# Calculated mean nearest-neighbour distance and surface energy of films that contain rhodium

The following table gives calculated values for the mean nearest-neighbour distance and surface energy of 13 films that contain rhodium. The calculations were carried out in UPET 0.3.1 with PET-MAD-S 1.6.

| crystal | crystal structure | film | mean nearest-neighbour distance (Å) | surface energy (J/m²) |
|---|---|---|---|---|
| BaRh2As2(101) | I4/mmm | 7.7 Å | 2.578 | 0.9 |
| RhWS2O2(010) | Cmmm | 12.0 Å | 2.116 | 1.1 |
| Rh3Te4(001) | C2/m | 17.8 Å | 2.614 | 1.1 |
| ThRhSi3(100) | I4mm | 4.2 Å | 2.523 | 1.3 |
| LiAl2Rh(110) | Heusler | 6.4 Å | 2.530 | 1.4 |
| YRh(110) | CsCl type | 19.1 Å | 2.899 | 1.4 |
| LaRhO3(001) | Pnma | 5.4 Å | 2.067 | 1.5 |
| NiRhAs(100) | P4/nmm | 3.6 Å | 2.374 | 1.5 |
| Al4CuRh(100) | I422 | 6.0 Å | 2.470 | 1.7 |
| Cu2Rh(001) | I4/mmm | 5.5 Å | 2.570 | 1.8 |
| ThRh2Si2(100) | I4/mmm | 6.1 Å | 2.506 | 2.0 |
| RhGe(100) | Pnma | 11.4 Å | 2.438 | 2.0 |
| TiRh(11-20) | WC type | 7.1 Å | 2.564 | 2.2 |

The mean nearest-neighbour distance ranges from 2.067 Å for LaRhO3(001) to 2.899 Å for YRh(110). The mean nearest-neighbour distance does not follow the surface energy in any clear way here.